## Density and mean nearest-neighbour distance for crystals of space group Pm-3m

The density and mean nearest-neighbour distance below were calculated for 10 crystals of space group Pm-3m with rev-vdW-DF2, using Quantum ESPRESSO. Mean atomic mass comes from the formula, not from the calculations.

| crystal | mean atomic mass (u) | density (g/cm³) | mean nearest-neighbour distance (Å) |
|---|---|---|---|
| Mg3CdO4 | 31.17 | 4.84 | 2.20 |
| P | 30.97 | 3.50 | 2.45 |
| Si | 28.09 | 2.84 | 2.54 |
| Mg4Se3S | 45.77 | 3.86 | 2.70 |
| As | 74.92 | 6.17 | 2.72 |
| Se | 78.97 | 5.84 | 2.82 |
| In | 114.82 | 6.61 | 3.07 |
| Sn | 118.71 | 6.76 | 3.08 |
| Sb | 121.76 | 6.77 | 3.10 |
| Bi | 208.98 | 10.02 | 3.26 |

By and large, the crystals with the higher mean atomic mass are also those with the larger mean nearest-neighbour distance. Mg3CdO4 and Si break the pattern. The mean atomic mass of Mg3CdO4 is higher (31.17 u against 28.09 u), but its mean nearest-neighbour distance is smaller (2.20 Å against 2.54 Å).